Below are 10 crystals that contain zinc. For each, the density and band gap were calculated. The calculations used revPBE+D3 in SIESTA.

```
crystal            density (g/cm³)  band gap (eV)
ZnF2 (Pbcn)                    4.9           4.25
ZnSiO3 (R32)                   5.1           3.26
ZnBe2CdTe4 (Cm)                5.6           2.12
Zn3CdS4 (Pm)                   4.3           2.12
ZnBe2CdTeSe3 (Cm)              5.3           2.02
ZnSnO2 (P4/nmm)                6.1           1.31
Zn3CdSe4 (Pm)                  5.3           1.30
ZnO (wurtzite)                 5.5           1.09
ZnPbTe2 (P-4m2)                5.8           0.58
ZnHg3Se4 (P-43m)               7.7           0.00
```

- In most pairs of crystals, the one with the larger band gap has the lower density.
- ZnBe2CdTe4 and Zn3CdSe4 break the tendency. With 2.12 eV, the band gap of ZnBe2CdTe4 is larger than the 1.30 eV of Zn3CdSe4. Its density, 5.6 g/cm³, is higher than the 5.3 g/cm³ of Zn3CdSe4.
- The crystals that contain selenium number 3. They have a mean density of 6.1 g/cm³. For the rest it is 5.3 g/cm³.
- ZnHg3Se4 has the highest density in the table, at 7.7 g/cm³. Zn3CdS4 has the lowest, at 4.3 g/cm³.

Band gaps calculated with revPBE+D3 are usually smaller than measured ones.